## Table of volume per atom, bulk modulus, longitudinal speed of sound and shear modulus for crystals that contain silver

This log entry collects the volume per atom, bulk modulus, longitudinal speed of sound and shear modulus of 10 crystals that contain silver, calculated at the PBEsol level in the unnamed code.

| crystal | volume per atom (Å³) | bulk modulus (GPa) | longitudinal speed of sound (km/s) | shear modulus (GPa) |
|---|---|---|---|---|
| CuAgBr2 (P-4m2) | 25.0 | 44.06 | 3.1 | 7 |
| LiAgCl2 (Pmmn) | 18.6 | 43.14 | 3.8 | 13 |
| MgAg2SnTe3S (Cc) | 29.9 | 42.43 | 3.3 | 13 |
| Ag5S4NCl2 (Amm2) | 19.0 | 63.34 | 3.9 | 14 |
| AgInTe2 (I-42d) | 33.0 | 44.55 | 3.3 | 14 |
| ZnAg2SnSe3S (Cm) | 24.7 | 58.33 | 3.8 | 17 |
| LiGa2AgSe4 (I-4) | 23.6 | 47.65 | 3.8 | 18 |
| SrIn2Ag (P4/mmm) | 24.6 | 46.80 | 3.2 | 20 |
| SrAgBiSe3 (P2_1/m) | 26.5 | 43.55 | 3.3 | 22 |
| TiCuAgRu (P4mm) | 14.3 | 170.28 | 5.2 | 63 |

Looking down the longitudinal speed of sound column, the values run from 3.1 km/s for CuAgBr2 to 5.2 km/s for TiCuAgRu. Crystals with a larger volume per atom tend to have a lower longitudinal speed of sound, though not in every case. Compared with CuAgBr2, AgInTe2 has a larger volume per atom, 33.0 Å³ against 25.0 Å³, and nevertheless a higher longitudinal speed of sound, 3.3 km/s against 3.1 km/s.